Below are maximum gap near the Fermi level and maximum atomic spin moment of 9 point defects in crystals that contain silicon. None of the values is measured. They were computed in Quantum ESPRESSO 7.5 with r2SCAN. The geometries are PBEsol-relaxed.

```
crystal    crystal structure                                      defect  max. gap near the Fermi level (eV)  max. spin moment of an atom (μB)
RuSi                   P2_13         Si-on-Ru antisite, cell of 32 atoms                               0.225                              0.00
SiO2                  P3_221                                     16.7% B                               5.972                              0.23
Mg4TiSiO8               P3m1                                     12.5% F                               4.547                              0.65
Mg2SiO4                P-3m1                                     12.5% N                               2.537                              0.54
MgSiO3                  C2/c                                     8.33% N                               2.252                              0.54
TiSiN2O                   Cc                                      25% Cl                               2.332                              0.40
TiSi2O6                 C222                                     16.7% N                               1.987                              0.55
Si3N4                   P31c  Si vacancy (site 2 of 2), cell of 27 atoms                               3.281                              0.65
Ti3SiO8                P-4m2                   N-doped, cell of 24 atoms                               1.991                              0.60
```

Knowing the maximum gap near the Fermi level of a crystal here says little about its maximum atomic spin moment.